**A table of formation energy, effective hole mass, effective electron mass and volume per atom for crystals that contain lead**

The values in the table are the formation energy, effective hole mass, effective electron mass and volume per atom of 9 crystals that contain lead, each calculated with LAK in VASP.

```
crystal,structure,formation energy (eV/atom),hole mass (mₑ),electron mass (mₑ),volume per atom (Å³)
ZnPbS2,R-3m,-0.6796,0.4,0.24,21.997
Pb2TeO5,C2/m,-1.3390,1.5,0.61,18.007
SnPbSb2Cl2O4,Amm2,-1.5562,1.4,0.41,19.555
CsPbBr3,cubic perovskite,-1.6624,0.2,0.25,42.625
Cs4CaPb3Br12,Im-3m,-1.8410,0.3,0.32,41.302
CaPbO3,I4/mcm,-1.8848,1.3,0.18,14.463
Hf2TiSnPb4O12,I4mm,-2.5851,0.7,0.34,13.987
HfTiPb2O6,Imm2,-2.8052,0.6,1.07,13.606
ZrAl2PbO6,R32,-2.8340,1.4,1.38,10.708
```

The largest volume per atom belonged to CsPbBr3 (42.625 Å³), the smallest to ZrAl2PbO6 (10.708 Å³). The formation energy and the volume per atom tended to go up together in this table.

One exception was Pb2TeO5 compared with Cs4CaPb3Br12. Its formation energy was higher, at −1.3390 eV/atom versus −1.8410 eV/atom, but its volume per atom, at 18.007 Å³, was smaller than the 41.302 Å³ of Cs4CaPb3Br12. ZnPbS2 and CsPbBr3 likewise went against the trend. With −0.6796 eV/atom, ZnPbS2 had a higher formation energy than CsPbBr3 with −1.6624 eV/atom, while the volume per atom of ZnPbS2, 21.997 Å³, was smaller than that of CsPbBr3, 42.625 Å³. Among the 6 crystals that contain oxygen, the volume per atom averaged 15.054 Å³, against 35.308 Å³ among the rest.